# Change in volume per atom and distance to the site's neighbours computed for point defects in crystals that contain fluorine

Values of change in volume per atom and distance to the site's neighbours for 8 point defects in crystals that contain fluorine follow. They were calculated with SevenNet-0+D3(BJ) in SevenNet.

```
crystal    crystal structure                                                              defect  change in volume (%)  mean distance to neighbours (Å)
KBe2BO3F2                R32                                           H-doped, cell of 36 atoms                  -1.7                             1.42
VF2                 P4_2/mnm  O-doped, +0.5% biaxial strain in the (001) plane, cell of 24 atoms                  -0.4                             1.98
SnF4                  I4/mmm                       5% O, +0.8% biaxial strain in the (001) plane                   1.1                             2.00
InF3                    R-3c                                                              25% Sn                  -2.8                             2.09
RbVF3       cubic perovskite                                           W-doped, cell of 40 atoms                   3.2                             2.13
SbOF                    Pnma                                           S-doped, cell of 24 atoms                   3.7                             2.38
SrF2                fluorite                                          Ca-doped, cell of 24 atoms                  -2.1                             2.44
Rb2NaFeF6              Fm-3m                                          Ba-doped, cell of 40 atoms                   0.4                             2.90
```

The largest change in volume per atom belongs to S-doped SbOF, at 3.7 %. The smallest change in volume per atom belongs to InF3 with 25% Sn, at -2.8 %. Change in volume per atom and distance to the site's neighbours show no clear relation in this table.